This table gives the substitution energy and distance to the site's neighbours for 14 nitrogen-doped crystals. The values come from calculations with PBEsol, done in the unnamed code.

```
crystal,crystal structure,defect,substitution energy (eV),mean distance to neighbours (Å)
Ca3SiO5,R3m,"N-doped, cell of 27 atoms",5.57,1.736
VTlO3,Pbcm,"N-doped, cell of 40 atoms",4.79,1.737
GeO2,P4_12_12,"N-doped, cell of 24 atoms",4.70,1.841
MoO3,P2_1/c,"N-doped, cell of 32 atoms",4.69,1.800
VB2,P6/mmm,"N-doped, cell of 24 atoms",3.33,1.630
OsS2,Pa-3,"N-doped, cell of 48 atoms",3.27,2.179
Ni2B,I4/mcm,"N-doped, cell of 24 atoms",2.85,2.143
CaNi4O8,R-3m,"N-doped, cell of 26 atoms",2.67,1.880
ZnCoPt2O4,P2/m,"N-doped, cell of 32 atoms",2.65,1.930
RuO2,P4_2/mnm,"N-doped, cell of 24 atoms",2.32,1.882
LaRh3B,Pm-3m,"N-doped, cell of 40 atoms",1.53,2.075
HfTaNb2S8,–,"N-doped, sheet, cell of 36 atoms",0.66,2.007
AcH2,fluorite,"N-doped, cell of 48 atoms",-0.84,2.443
ZrH2,I4/mmm,"N-doped, cell of 48 atoms",-1.22,2.155
```

Of all crystals in the table, N-doped Ca3SiO5 has the highest substitution energy, at 5.57 eV. The lowest substitution energy belongs to N-doped ZrH2, at -1.22 eV. The table shows an inverse link. A higher substitution energy mostly comes with a smaller distance to the site's neighbours. The tendency fails for N-doped OsS2 and N-doped RuO2. Of the two, N-doped OsS2 has the higher substitution energy, with 3.27 eV against 2.32 eV. But the distance to the site's neighbours of N-doped OsS2 is larger: 2.179 Å against 1.882 Å. The same holds for N-doped VTlO3 and N-doped VB2. The substitution energy of N-doped VTlO3 is 4.79 eV, and that of N-doped VB2 is 3.33 eV. So N-doped VTlO3 has the higher substitution energy. But the distance to the site's neighbours of N-doped VTlO3 is larger, with 1.737 Å against 1.630 Å. The mean substitution energy is 3.91 eV for the 7 crystals that contain oxygen. It is 1.37 eV for the remaining crystals. All defects here carry no charge. The energies refer to exchange of atoms with the pure elements.